## Mean nearest-neighbour distance, basal-plane lattice thermal conductivity at 300 K and density across crystals of space group R-3m

The table lists mean nearest-neighbour distance, basal-plane lattice thermal conductivity at 300 K and density for 11 crystals of space group R-3m. All values were calculated with PET-MAD-S 1.6 in UPET.

| crystal | mean nearest-neighbour distance (Å) | basal-plane lattice thermal conductivity at 300 K (W/(m K)) | density (g/cm³) |
|---|---|---|---|
| B | 1.72 | 88.00 | 2.5 |
| LiCoO2 | 1.96 | 32.87 | 5.1 |
| GaAl3N4 | 2.03 | 19.12 | 5.0 |
| ScInN2 | 2.27 | 16.87 | 6.5 |
| Sc3GaN4 | 2.20 | 10.51 | 5.0 |
| Ga3AlN4 | 2.08 | 10.40 | 6.7 |
| KScO2 | 2.29 | 10.27 | 3.5 |
| YOF | 2.32 | 7.48 | 5.2 |
| ScGa2InN4 | 2.17 | 5.56 | 6.9 |
| KBiS2 | 2.94 | 2.07 | 4.7 |
| MgPbSe2 | 2.86 | 1.46 | 6.5 |

- B has the highest basal-plane lattice thermal conductivity at 300 K, at 88.00 W/(m K). MgPbSe2 has the lowest, at 1.46 W/(m K).
- There is a tendency here. A larger mean nearest-neighbour distance mostly means a lower basal-plane lattice thermal conductivity at 300 K.
- The tendency does not hold for ScInN2 and Ga3AlN4. The mean nearest-neighbour distance is 2.27 Å for ScInN2 and 2.08 Å for Ga3AlN4. The basal-plane lattice thermal conductivity at 300 K is 16.87 W/(m K) for ScInN2 and 10.40 W/(m K) for Ga3AlN4, so higher for ScInN2.
- A further exception is KScO2 compared with ScGa2InN4. KScO2 has a larger mean nearest-neighbour distance (2.29 Å vs. 2.17 Å), but its basal-plane lattice thermal conductivity at 300 K is higher (10.27 W/(m K) vs. 5.56 W/(m K)).